Below you will find 11 crystals of four elements, each with its volume per atom, effective electron mass and band gap. These numbers were calculated, not measured: the method is PW91, and the program is VASP 6.6.1.

| crystal | volume per atom (Å³) | electron mass (mₑ) | band gap (eV) |
|---|---|---|---|
| BaCaHf2O6 (P4/mmm) | 14.3 | 0.49 | 3.61 |
| Cs2Sc2SO3 (R-3m) | 27.7 | 0.41 | 2.99 |
| SrCaOsH6 (F-43m) | 11.5 | 0.74 | 2.53 |
| Sc2Al2InN5 (C2/m) | 10.6 | 0.48 | 1.46 |
| MgZnSnO4 (Imma) | 11.8 | 0.21 | 0.88 |
| Li2TaNbS6 (R3) | 19.6 | 0.57 | 0.85 |
| Sr2ScNbO6 (P4/mmm) | 13.8 | 0.42 | 0.71 |
| SrLi3GaTe4 (P-43m) | 32.1 | 0.27 | 0.71 |
| Zn2CdHgS4 (P3m1) | 23.3 | 0.10 | 0.61 |
| Li2TaNbSe6 (R3) | 22.5 | 0.37 | 0.39 |
| Ga2InAsP2 (P3m1) | 23.6 | 0.04 | 0.37 |

The largest effective electron mass belongs to SrCaOsH6 (0.74 mₑ), and the smallest to Ga2InAsP2 (0.04 mₑ). There is a tendency here: a larger effective electron mass usually goes along with a larger band gap. Li2TaNbS6 and Cs2Sc2SO3 go against this. With 0.57 mₑ, Li2TaNbS6 has the larger effective electron mass (for Cs2Sc2SO3 it is 0.41 mₑ), but the band gap of Li2TaNbS6, 0.85 eV, is smaller than that of Cs2Sc2SO3, 2.99 eV. We find the same kind of exception for Sr2ScNbO6 and MgZnSnO4. With 0.42 mₑ, Sr2ScNbO6 has the larger effective electron mass, while MgZnSnO4 has 0.21 mₑ. The band gap of Sr2ScNbO6, however, is smaller: 0.71 eV against 0.88 eV for MgZnSnO4.

A word of caution: whether all of these crystals can be made is not something these calculations can show. Some of them are only on paper.